The table lists densities of states near the Fermi level for 12 crystals that contain zirconium, calculated with LDA in VASP 6.6.1. All structures were relaxed with PBEsol before these calculations. The formula alone fixes the mean atomic mass, so no calculation enters that column.

```json
[
  {"crystal": "ZrV4N5 (R-3m)", "DOS within 0.2 eV of the Fermi level (states/eV per atom)": 0.7, "mean atomic mass (u)": 37},
  {"crystal": "ZrVSiC (R3m)", "DOS within 0.2 eV of the Fermi level (states/eV per atom)": 0.8, "mean atomic mass (u)": 46},
  {"crystal": "ZrTiMoN3 (P3m1)", "DOS within 0.2 eV of the Fermi level (states/eV per atom)": 0.5, "mean atomic mass (u)": 46},
  {"crystal": "ZrC (rock salt)", "DOS within 0.2 eV of the Fermi level (states/eV per atom)": 0.2, "mean atomic mass (u)": 52},
  {"crystal": "ZrMoN2 (R-3m)", "DOS within 0.2 eV of the Fermi level (states/eV per atom)": 0.5, "mean atomic mass (u)": 54},
  {"crystal": "ZrCu2P2 (P-3m1)", "DOS within 0.2 eV of the Fermi level (states/eV per atom)": 0.1, "mean atomic mass (u)": 56},
  {"crystal": "ZrTiSi2Ge2 (F222)", "DOS within 0.2 eV of the Fermi level (states/eV per atom)": 0.4, "mean atomic mass (u)": 57},
  {"crystal": "ZrHfN2 (P-6m2)", "DOS within 0.2 eV of the Fermi level (states/eV per atom)": 0.3, "mean atomic mass (u)": 74},
  {"crystal": "ZrCu (Cm)", "DOS within 0.2 eV of the Fermi level (states/eV per atom)": 1.0, "mean atomic mass (u)": 77},
  {"crystal": "ZrHfNbSe6 (P3m1)", "DOS within 0.2 eV of the Fermi level (states/eV per atom)": 0.9, "mean atomic mass (u)": 93},
  {"crystal": "ZrHfSnSe6 (P3m1)", "DOS within 0.2 eV of the Fermi level (states/eV per atom)": 0.4, "mean atomic mass (u)": 96},
  {"crystal": "ZrTe (rock salt)", "DOS within 0.2 eV of the Fermi level (states/eV per atom)": 1.0, "mean atomic mass (u)": 109}
]
```

No clear trend links density of states near the Fermi level to mean atomic mass in this table.